Each of the 7 films that contain aluminium below appears with its mean nearest-neighbour distance and surface energy, computed with EAM in LAMMPS.

| crystal | crystal structure | film | mean nearest-neighbour distance (Å) | surface energy (J/m²) |
|---|---|---|---|---|
| Al4Cu(110) | I4/mmm | 8.0 Å | 2.62 | 1.074 |
| AlCu5(100) | C2/m | 19.0 Å | 2.55 | 1.302 |
| AlAg8(001) | I4/mmm | 8.1 Å | 2.84 | 0.986 |
| Al3Ni(111) | Cu3Au type | 13.3 Å | 2.64 | 1.260 |
| AlAg3(100) | Pmmn | 6.9 Å | 2.84 | 0.943 |
| AlCu(11-20) | R-3m | 9.6 Å | 2.57 | 1.429 |
| Al4Cu3(100) | C2/m | 8.7 Å | 2.55 | 1.217 |

On the whole, the surface energy runs against the mean nearest-neighbour distance, with a larger mean nearest-neighbour distance usually accompanied by a lower surface energy. This does not hold for AlCu(11-20) and Al4Cu3(100). The mean nearest-neighbour distance of AlCu(11-20) is larger (2.57 Å against 2.55 Å), while its surface energy is higher (1.429 J/m² against 1.217 J/m²).